The table below gives distance to the site's neighbours, maximum gap near the Fermi level, substitution energy and change in volume per atom for 7 point defects in crystals that contain iodine, calculated with PBE+D3(BJ) using VASP 6.6.1.

```
crystal     crystal structure                                                                 defect  mean distance to neighbours (Å)  max. gap near the Fermi level (eV)  substitution energy (eV)  change in volume (%)
SnPb2I6                  P3m1                                             Al-doped, cell of 36 atoms                             2.97                                1.17                       1.2                 −1.71
PbI2                CdI2 type  Sb-doped, −0.75% biaxial strain in the (0001) plane, cell of 27 atoms                             3.13                                1.92                       2.3                 −0.94
SnPb2I4Br2               P3m1                                             Cl-doped, cell of 36 atoms                             2.93                                2.06                      −0.2                 −0.46
BiSbSe2I2              Pmn2_1                                             As-doped, cell of 24 atoms                             2.77                                1.06                       1.5                 −0.35
LiInI2Br2                P2/m                                             Sn-doped, cell of 24 atoms                             2.93                                1.35                       0.6                  0.11
HfIN                     R-3m                                             Zr-doped, cell of 24 atoms                             2.17                                0.90                       0.1                  0.28
SbSI                     Pnma                                             As-doped, cell of 24 atoms                             2.74                                1.04                       1.7                  0.81
```

As-doped SbSI has the largest change in volume per atom in the table, at 0.81 %. The smallest change in volume per atom belongs to Al-doped SnPb2I6, at −1.71 %. The distance to the site's neighbours and the change in volume per atom mostly move in opposite directions: a larger distance to the site's neighbours usually comes with a smaller change in volume per atom.

Sb-doped PbI2 and Al-doped SnPb2I6 go against this tendency. Sb-doped PbI2 has the larger distance to the site's neighbours of the two (3.13 Å against 2.97 Å), yet its change in volume per atom (−0.94 %) is larger than that of Al-doped SnPb2I6 (−1.71 %). Of the crystals in the table, 3 contain lead. Their change in volume per atom averages −1.04 %, while the other crystals average 0.21 %. The distance to the site's neighbours is almost the same for As-doped BiSbSe2I2 (2.77 Å) and As-doped SbSI (2.74 Å), yet the change in volume per atom differs clearly, −0.35 % against 0.81 %.